Calculated values of volume per atom and maximum atomic spin moment across crystals that contain molybdenum

The table below collects the volume per atom and maximum atomic spin moment for 11 crystals that contain molybdenum. Every value comes from a vdW-DF-cx calculation carried out in SIESTA.

```json
[
  {"crystal": "VMoI6 (P-31m)", "volume per atom (Å³)": 34.03, "max. spin moment of an atom (μB)": 2.1},
  {"crystal": "VMoBr6 (P-31m)", "volume per atom (Å³)": 27.47, "max. spin moment of an atom (μB)": 1.8},
  {"crystal": "ReMoTe4 (P-6m2)", "volume per atom (Å³)": 24.95, "max. spin moment of an atom (μB)": 0.4},
  {"crystal": "ReMoSe4 (P-6m2)", "volume per atom (Å³)": 19.96, "max. spin moment of an atom (μB)": 0.2},
  {"crystal": "Nb3MoS8 (P-6m2)", "volume per atom (Å³)": 18.82, "max. spin moment of an atom (μB)": 0.0},
  {"crystal": "NbReMo2S8 (P-6m2)", "volume per atom (Å³)": 17.82, "max. spin moment of an atom (μB)": 0.3},
  {"crystal": "NbVMo2S8 (P-6m2)", "volume per atom (Å³)": 17.73, "max. spin moment of an atom (μB)": 0.8},
  {"crystal": "MoP2 (Pa-3)", "volume per atom (Å³)": 17.57, "max. spin moment of an atom (μB)": 1.5},
  {"crystal": "CoW6Mo (P-6m2)", "volume per atom (Å³)": 15.36, "max. spin moment of an atom (μB)": 0.3},
  {"crystal": "RuMo (CsCl type)", "volume per atom (Å³)": 14.78, "max. spin moment of an atom (μB)": 0.0},
  {"crystal": "FeMo2 (CdI2 type)", "volume per atom (Å³)": 14.20, "max. spin moment of an atom (μB)": 2.4}
]
```

The volumes per atom do not follow the maximum atomic spin moments in any clear way across this set. The 3 crystals that contain vanadium have a mean maximum atomic spin moment of 1.6 μB, compared with 0.6 μB for the rest.